### Films with (11-20) faces: electron affinity and band gap from calculation

Each of the 18 films with (11-20) faces in this table has its electron affinity and band gap from an LDA calculation run in VASP. These calculations start from structures that had already been relaxed with r2SCAN.

```
crystal          crystal structure             film  electron affinity (eV)  band gap (eV)
B2PN(11-20)                    R3m            7.2 Å                    5.09          0.177
CaRu2O6(11-20)               P-31m           10.4 Å                    5.34          0.233
Ge5C(11-20)                   P3m1            3.8 Å                    4.49          0.400
Na2PdC2(11-20)               P-3m1            6.7 Å                    3.69          0.559
Al2SbP(11-20)                 P3m1           18.4 Å                    4.15          0.661
SiGe3(11-20)                   R3m  9.9 Å, H-capped                    3.69          0.831
In2AsP(11-20)                  R3m            8.5 Å                    4.30          0.949
Ga2PN(11-20)                   R3m            7.0 Å                    4.56          0.953
Ga2SbAs(11-20)                P3m1            8.3 Å                    4.14          1.005
KBiS2(11-20)                  R-3m           10.2 Å                    3.47          1.104
Si2Ge(11-20)                  P3m1  7.8 Å, H-capped                    3.60          1.129
Hg2TeS(11-20)                  R3m            4.4 Å                    4.30          1.206
Zn2CdSe3(11-20)               P3m1            8.2 Å                    4.40          1.522
Zn2TeS(11-20)                  R3m            6.1 Å                    3.96          1.784
MgCdTe2(11-20)                P3m1            9.2 Å                    3.93          1.917
MgSiN2(11-20)                 R-3m            8.5 Å                    2.51          2.446
Li2S(11-20)               P6_3/mmc            7.8 Å                    2.04          3.207
BaMgC2O6(11-20)               R-3m           10.1 Å                    3.09          3.735
```

The largest band gap in the table belongs to BaMgC2O6(11-20), at 3.735 eV, and the smallest band gap to B2PN(11-20), at 0.177 eV. Sorting the table by band gap reveals a broad trend: crystals with a larger band gap mostly have a smaller electron affinity. Zn2CdSe3(11-20) and Na2PdC2(11-20) do not fit the pattern. The band gap of Zn2CdSe3(11-20), 1.522 eV, is larger than that of Na2PdC2(11-20), 0.559 eV, but its electron affinity is larger: 4.40 eV versus 3.69 eV. Hg2TeS(11-20) and SiGe3(11-20) also go against the trend: Hg2TeS(11-20) has the larger band gap, 1.206 eV against 0.831 eV, yet its electron affinity is larger than that of SiGe3(11-20), 4.30 eV against 3.69 eV. The 3 crystals that contain magnesium have a mean band gap of 2.699 eV, against 1.048 eV for the rest.